Computed net spin moments per atom of selected crystals of 5 elements

The table below gives the net spin moments per atom of 11 crystals of 5 elements, which I calculated with rVV10 in VASP 6.6.1. The mean atomic mass is not a calculated result but follows directly from the formula.

```
crystal        structure  mean atomic mass (u)  net moment per atom (μB)
BaCaRuBO6          F-43m                    39                     0.247
CuH12C4Br2N20       P4nc                    14                     0.000
BaCaGaRuO6         F-43m                    44                     0.300
CuH12C4N20F2        P4nc                    11                     0.026
V2Sn2TeSeS6         P3m1                    62                     0.182
BaCaAlRuO6         F-43m                    40                     0.297
BaCaInRuO6         F-43m                    49                     0.300
CuH12C4N20Cl2       P4nc                    12                     0.026
CuH12C4I2N20        P4nc                    17                     0.026
Mn2Ge2TeSe2S          Pm                    72                     1.216
MnCrAl2Cl4O4        Fmm2                    31                     0.583
```

As a rule, a larger net spin moment per atom goes with a higher mean atomic mass in this table, with some exceptions. The tendency does not hold for MnCrAl2Cl4O4 and V2Sn2TeSeS6. Although MnCrAl2Cl4O4 has the larger net spin moment per atom, 0.583 μB compared with 0.182 μB, its mean atomic mass of 31 u is lower than the 62 u of V2Sn2TeSeS6.